For 17 crystals of four elements, the table gives the mean nearest-neighbour distance, shear modulus, bulk modulus and maximum zone-centre phonon frequency without LO shift that MACE yields at the MACE-MPA-0 level.

| crystal | mean nearest-neighbour distance (Å) | shear modulus (GPa) | bulk modulus (GPa) | max. phonon at Γ, no LO shift (cm⁻¹) |
|---|---|---|---|---|
| TaNbVC3 (P3m1) | 2.1775 | 189.30 | 317 | 638 |
| ZrTa2Si4Ge2 (C2) | 2.6337 | 116.42 | 189 | 344 |
| Ba2SrSn3O9 (P-3m1) | 2.2472 | 83.12 | 135 | 710 |
| HfTi2Pb3O9 (P-3m1) | 2.1164 | 76.63 | 128 | 801 |
| MgHfTa2O8 (P2) | 1.9675 | 71.26 | 158 | 819 |
| ZrHfTa2O8 (Pmmm) | 2.0570 | 70.16 | 220 | 662 |
| HfW3Si3Ge (Pm) | 2.5268 | 67.23 | 199 | 408 |
| Al3CoNiCu (P3m1) | 2.4688 | 64.59 | 164 | 325 |
| SrMgPt6O8 (Pm-3) | 2.1319 | 56.40 | 177 | 510 |
| SrZr2PbO6 (Cm) | 2.1435 | 50.25 | 125 | 732 |
| Mn2CoCuSb2 (P-4m2) | 2.5541 | 43.84 | 86 | 218 |
| Li2CdSiO4 (C2/m) | 1.9215 | 42.93 | 102 | 646 |
| ZnCdRh4O8 (F-43m) | 2.0681 | 41.84 | 162 | 584 |
| ZrTiGe4O12 (C2) | 1.7802 | 41.33 | 79 | 855 |
| Ga5InAs3P3 (Pm) | 2.4219 | 36.04 | 71 | 348 |
| MnFeC2O6 (R-3) | 1.4817 | 35.60 | 101 | 1314 |
| BeCd5Se3S3 (P3m1) | 2.5002 | 14.95 | 49 | 530 |

The maximum zone-centre phonon frequency without LO shift ranges from 218 cm⁻¹ for Mn2CoCuSb2 to 1314 cm⁻¹ for MnFeC2O6. Crystals with a larger mean nearest-neighbour distance mostly have a lower maximum zone-centre phonon frequency without LO shift. An exception is Ba2SrSn3O9, whose mean nearest-neighbour distance of 2.2472 Å is larger than that of ZnCdRh4O8 (2.0681 Å), while its maximum zone-centre phonon frequency without LO shift, 710 cm⁻¹, is higher than that of ZnCdRh4O8, 584 cm⁻¹.